Computed formation energy and Young's modulus across crystals of space group R3m that contain tin

Calculations with MACE-MPA-0, carried out in MACE 0.3.16, give the formation energy and Young's modulus of the 7 crystals of space group R3m that contain tin listed below.

```
crystal     formation energy (eV/atom)  Young's modulus (GPa)
Si7Ge7SnC                       0.1422                     82
Li4InAu2Sn                     -0.5094                     62
Cu4SnAs10                       0.0289                     43
Zr2NiPtSn2                     -0.8390                    154
Ti2NiPtSn2                     -0.6723                    141
Si2GeSn2                        0.1475                     53
Hf2NiPtSn2                     -0.8011                    162
```

At one end of the range lies Si2GeSn2, with a formation energy of 0.1475 eV/atom. At the other lies Zr2NiPtSn2, with -0.8390 eV/atom. In most cases, a crystal with a higher Young's modulus has a lower formation energy. Against this trend, Si7Ge7SnC has a higher Young's modulus than Li4InAu2Sn (82 GPa and 62 GPa), but a formation energy that is higher, 0.1422 eV/atom as opposed to -0.5094 eV/atom. Replacing one element by the next one down its group, as in Ti2NiPtSn2 -0.6723 eV/atom, Zr2NiPtSn2 -0.8390 eV/atom, Hf2NiPtSn2 -0.8011 eV/atom, does not shift the formation energy in one direction all the way.